Here are 9 crystals that contain nickel. The columns show density and mean nearest-neighbour distance. These are calculated values. The method is SevenNet-0, and the program is SevenNet 0.13.0. The mean atomic mass is known from the formula alone. The calculations do not produce it.

```json
[
  {"crystal": "HfNi2", "structure": "cubic Laves", "mean atomic mass (u)": 98.63, "density (g/cm³)": 11.9, "mean nearest-neighbour distance (Å)": 2.5845},
  {"crystal": "NiIrMo6", "structure": "Pm-3", "mean atomic mass (u)": 103.33, "density (g/cm³)": 11.2, "mean nearest-neighbour distance (Å)": 2.5359},
  {"crystal": "MnFe2Ni2Pt3", "structure": "Cmmm", "mean atomic mass (u)": 108.66, "density (g/cm³)": 14.0, "mean nearest-neighbour distance (Å)": 2.6007},
  {"crystal": "NaNiAgF4", "structure": "I4mm", "mean atomic mass (u)": 37.94, "density (g/cm³)": 4.5, "mean nearest-neighbour distance (Å)": 2.0876},
  {"crystal": "NiRe3", "structure": "P6_3/mmc", "mean atomic mass (u)": 154.33, "density (g/cm³)": 18.4, "mean nearest-neighbour distance (Å)": 2.6942},
  {"crystal": "Ni3Pt2", "structure": "I4/mmm", "mean atomic mass (u)": 113.25, "density (g/cm³)": 14.5, "mean nearest-neighbour distance (Å)": 2.5245},
  {"crystal": "Ni3CuSn2", "structure": "P-6m2", "mean atomic mass (u)": 79.51, "density (g/cm³)": 9.1, "mean nearest-neighbour distance (Å)": 2.5575},
  {"crystal": "NiCu2", "structure": "I4/mmm", "mean atomic mass (u)": 61.93, "density (g/cm³)": 9.0, "mean nearest-neighbour distance (Å)": 2.5098},
  {"crystal": "MnNiO2", "structure": "P3m1", "mean atomic mass (u)": 36.41, "density (g/cm³)": 5.8, "mean nearest-neighbour distance (Å)": 2.1577}
]
```

Among these crystals, NiRe3 has the largest mean nearest-neighbour distance. NaNiAgF4 has the smallest one. There is a trend here. Where the density is higher, the mean nearest-neighbour distance is mostly larger as well. An exception is Ni3Pt2 compared with HfNi2. Its density is higher: 14.5 g/cm³ versus 11.9 g/cm³. Its mean nearest-neighbour distance is smaller: 2.5245 Å versus 2.5845 Å.